Calculations with PBEsol in the unnamed plane-wave code provided the mean nearest-neighbour distance, minimum direct gap, density and effective electron mass for the 8 crystals that contain tantalum in the following table.

```
crystal,structure,mean nearest-neighbour distance (Å),minimum direct gap (eV),density (g/cm³),electron mass (mₑ)
TaCu3S4,I-42m,2.27,0.72,5.71,0.468
YMg2TaO6,P4/mmm,2.12,0.53,4.99,0.235
Li2TaNbO6,P4/m,2.05,2.37,5.66,0.445
Sc2TaBiO8,I-4,2.00,1.60,7.51,1.150
LaTaO4,Pmn2_1,1.96,4.25,4.42,0.783
LuTaO4,Pmn2_1,1.93,4.44,5.54,0.984
ScTaO4,Pmn2_1,1.91,4.18,4.15,0.875
TaGaO4,I4_1/amd,1.84,3.74,7.90,1.473
```

There is a tendency for the mean nearest-neighbour distance to be smaller where the effective electron mass is larger. This does not hold for Sc2TaBiO8 and ScTaO4. The effective electron mass of Sc2TaBiO8 is larger (1.150 mₑ against 0.875 mₑ), while its mean nearest-neighbour distance is larger (2.00 Å against 1.91 Å). Among these crystals, the largest mean nearest-neighbour distance belongs to TaCu3S4, at 2.27 Å, and the smallest to TaGaO4, at 1.84 Å.